### A comparison of crystals that contain phosphorus by volume per atom and density

The table below lists the volume per atom and density of 8 crystals that contain phosphorus, all of which I calculated with r2SCAN in GPAW.

```
crystal   structure  volume per atom (Å³)  density (g/cm³)
TaNbAsP        Imm2                  16.7             9.45
RhPbAsP        P3m1                  24.2             7.14
LaRu4P12       Im-3                  15.6             5.74
Al2SbP        P-4m2                  24.7             3.48
GaB3P4        P-43m                  13.8             3.40
Al4AsPN2      I-42m                  15.3             3.29
KPO3            R3m                  16.7             2.35
CaP6          Pm-3m                  27.5             1.95
```

I could not find any clear relation between the volume per atom and the density in this table. In this report, density is calculated as the mean atomic mass in u divided by the volume per atom in Å³, multiplied by 1.6605 to obtain g/cm³. At the top of the range for density is TaNbAsP with 9.45 g/cm³, and at the bottom is CaP6 with 1.95 g/cm³. Calculations of this kind say nothing about whether all of these crystals can be made, and a few of them have only been described on paper.